**Computed maximum gap near the Fermi level and distance to the site's neighbours of point defects in crystals that contain indium**

The values of maximum gap near the Fermi level and distance to the site's neighbours in the table come from PBEsol calculations in GPAW on 10 point defects in crystals that contain indium.

| crystal | crystal structure | defect | max. gap near the Fermi level (eV) | mean distance to neighbours (Å) |
|---|---|---|---|---|
| AlIn2As3 | Imm2 | Cd-doped, cell of 30 atoms | 0.2 | 2.60 |
| In2HgSe4 | I-4 | Al-doped, cell of 35 atoms | 0.6 | 2.43 |
| InS | – | 25% P, sheet | 0.9 | 2.47 |
| AlInO3 | Cm | 16.7% Sn | 1.7 | 2.04 |
| AlInP2 | R3m | 14.3% Sn | 1.1 | 2.62 |
| Al7InN8 | P3m1 | 12.5% C | 1.5 | 1.99 |
| AlInAsP | R3m | Zn-doped, cell of 28 atoms | 1.2 | 2.38 |
| Al2GaIn2Sb5 | Imm2 | 10% Sn | 0.4 | 2.64 |
| InCl3 | – | Ti-doped, sheet, cell of 32 atoms | 2.9 | 2.40 |
| Al3In2AsP4 | Imm2 | 12.5% Si | 0.8 | 2.50 |

The maximum gap near the Fermi level reaches its maximum for Ti-doped InCl3 (2.9 eV) and its minimum for Cd-doped AlIn2As3 (0.2 eV). A larger distance to the site's neighbours tends to go with a smaller maximum gap near the Fermi level in this set. One exception involves AlInP2 with 14.3% Sn and Al-doped In2HgSe4. The distance to the site's neighbours of AlInP2 with 14.3% Sn is larger (2.62 Å against 2.43 Å), but its maximum gap near the Fermi level is larger (1.1 eV against 0.6 eV). The distance to the site's neighbours barely separates Zn-doped AlInAsP (2.38 Å) from Ti-doped InCl3 (2.40 Å), yet their maximum gap near the Fermi level differs clearly, at 1.2 eV and 2.9 eV.